Below are 7 crystals of space group P-3m1 with their minimum optical phonon frequency, maximum zone-centre phonon frequency without LO shift and mean nearest-neighbour distance. Every value comes from a PBEsol calculation in ABINIT 10.8.3.

| crystal | min. optical phonon at Γ (cm⁻¹) | max. phonon at Γ, no LO shift (cm⁻¹) | mean nearest-neighbour distance (Å) |
|---|---|---|---|
| CaPb2Bi2 | 27 | 116 | 3.247 |
| MgPb2SeS2 | 50 | 250 | 2.833 |
| Y2O3 | 140 | 503 | 2.257 |
| Sc2O3 | 188 | 564 | 2.096 |
| Rb2PdC2 | 38 | 1825 | 2.155 |
| Cs2PdC2 | 27 | 1826 | 2.214 |
| K2PdC2 | 53 | 1830 | 2.097 |

The mean nearest-neighbour distance ranges from 2.096 Å for Sc2O3 to 3.247 Å for CaPb2Bi2. As a rule, though not without exceptions, a larger mean nearest-neighbour distance goes with a lower maximum zone-centre phonon frequency without LO shift in this table. Cs2PdC2 and Sc2O3 go against the tendency. With 2.214 Å against 2.096 Å, the mean nearest-neighbour distance of Cs2PdC2 is larger, while its maximum zone-centre phonon frequency without LO shift, 1826 cm⁻¹, is higher than that of Sc2O3, 564 cm⁻¹. The mean nearest-neighbour distance hardly separates Sc2O3 from K2PdC2 (2.096 Å against 2.097 Å). Their maximum zone-centre phonon frequencies without LO shift, 564 cm⁻¹ and 1830 cm⁻¹, differ clearly. The mean nearest-neighbour distance grows step by step along K2PdC2 2.097 Å, Rb2PdC2 2.155 Å, Cs2PdC2 2.214 Å, where a single element moves down its group.